Table of mean nearest-neighbour distance and Fermi velocity for crystals that contain tantalum

We calculated the mean nearest-neighbour distance and Fermi velocity of 9 crystals that contain tantalum with rSCAN, using VASP 6.6.1, and collected the results in this table. The mean atomic mass column comes straight from the chemical formula, not from the calculations.

```
crystal,mean atomic mass (u),mean nearest-neighbour distance (Å),mean Fermi velocity (×10⁵ m/s)
TaWC2 (P4/mmm),97.20,2.1994,8.490
TaC (rock salt),96.48,2.2307,10.022
TaCo3 (Cu3Au type),89.44,2.5447,2.920
TaCoRu2 (P4/mmm),110.51,2.6802,4.115
TaRu (CsCl type),141.01,2.7332,3.358
TaWSb2 (P-6m2),152.08,2.7475,3.676
TiTa (P-3m1),114.41,2.8730,3.065
ScTa (P-3m1),112.95,3.0124,2.280
HfTa (P-3m1),179.72,3.0237,3.171
```

The Fermi velocity ranges from 2.280 ×10⁵ m/s for ScTa up to 10.022 ×10⁵ m/s for TaC. On the whole, a larger mean nearest-neighbour distance goes along with a lower Fermi velocity in this table. TaWSb2 and TaCo3 go against the trend. With 2.7475 Å against 2.5447 Å, TaWSb2 has the larger mean nearest-neighbour distance, yet its Fermi velocity of 3.676 ×10⁵ m/s is higher than the 2.920 ×10⁵ m/s of TaCo3.